Crystals that contain tellurium: minimum direct gap and effective electron mass

The table lists minimum direct gap and effective electron mass for 8 crystals that contain tellurium, calculated with PBE+D3(BJ) in SIESTA.

```
crystal,minimum direct gap (eV),electron mass (mₑ)
Li2Te (antifluorite),3.4,0.347
K2Te (antifluorite),2.4,0.284
Na2Te (antifluorite),2.3,0.224
Rb2Te (antifluorite),2.3,0.293
MgZn2CdTe4 (Cm),1.4,0.107
Zn6Te4SeS (C222),1.2,0.097
Na2Te3 (Cmce),0.6,0.190
MgZn3TeS3 (P3m1),0.5,0.168
```

The effective electron mass ranges from 0.097 mₑ for Zn6Te4SeS to 0.347 mₑ for Li2Te. A larger effective electron mass tends to go with a larger minimum direct gap, with some exceptions. The trend does not hold for Na2Te3 and MgZn2CdTe4. Na2Te3 has the larger effective electron mass, 0.190 mₑ against 0.107 mₑ, but its minimum direct gap is smaller, 0.6 eV against 1.4 eV. MgZn3TeS3 and Zn6Te4SeS also depart from the tendency: the effective electron mass of MgZn3TeS3 is larger (0.168 mₑ against 0.097 mₑ), but its minimum direct gap is smaller (0.5 eV against 1.2 eV). Mean effective electron mass: 0.124 mₑ for the 3 crystals that contain zinc, 0.268 mₑ for the rest.